Using PBE in VASP, we computed the band gap, ionisation energy and electron affinity of 12 films with (100) faces that contain oxygen. The table summarizes these results. The geometries come from an earlier relaxation with PBEsol.

| crystal | crystal structure | film | band gap (eV) | ionisation energy (eV) | electron affinity (eV) |
|---|---|---|---|---|---|
| SiO2(100) | rutile | 10.5 Å | 4.7 | 8.60 | 3.880 |
| ZrHfO4(100) | I-4m2 | 8.0 Å | 4.0 | 6.71 | 2.726 |
| LaTaSi2O8(100) | I-4m2 | 6.9 Å | 3.2 | 7.21 | 3.983 |
| HfSiO4(100) | Pmn2_1 | 8.9 Å | 3.1 | 5.68 | 2.583 |
| CdSO4(100) | Pmn2_1 | 16.3 Å | 3.0 | 7.62 | 4.586 |
| SrCaO4(100) | I422 | 7.3 Å | 2.3 | 3.62 | 1.338 |
| HfTiO4(100) | C2/m | 10.1 Å | 2.3 | 5.93 | 3.654 |
| Ga2O3(100) | C2/m | 11.9 Å | 2.2 | 7.02 | 4.776 |
| Mg5Zn2O7(100) | C2/m | 9.4 Å | 2.0 | 4.60 | 2.574 |
| RbNaLi2O2(100) | Pmn2_1 | 5.2 Å | 1.4 | 2.70 | 1.340 |
| TiSiO4(100) | Cmmm | 12.5 Å | 1.3 | 7.54 | 6.289 |
| Hf2Ti2TeO7(100) | – | 12 Å, Te at the surface | 0.5 | 5.09 | 4.600 |

A larger electron affinity usually goes with a higher ionisation energy in this set. Ga2O3(100) and SiO2(100) form an exception. Ga2O3(100) leads in electron affinity, with 4.776 eV against 3.880 eV. Its ionisation energy is lower nonetheless, with 7.02 eV against 8.60 eV. Hf2Ti2TeO7(100) and ZrHfO4(100) form one more exception. The larger electron affinity belongs to Hf2Ti2TeO7(100) (4.600 eV, compared with 2.726 eV for ZrHfO4(100)). The ionisation energy of Hf2Ti2TeO7(100), at 5.09 eV, is lower than the 6.71 eV found for ZrHfO4(100). CdSO4(100) and Hf2Ti2TeO7(100) nearly match in electron affinity (4.586 eV against 4.600 eV). In ionisation energy they differ clearly (7.62 eV against 5.09 eV).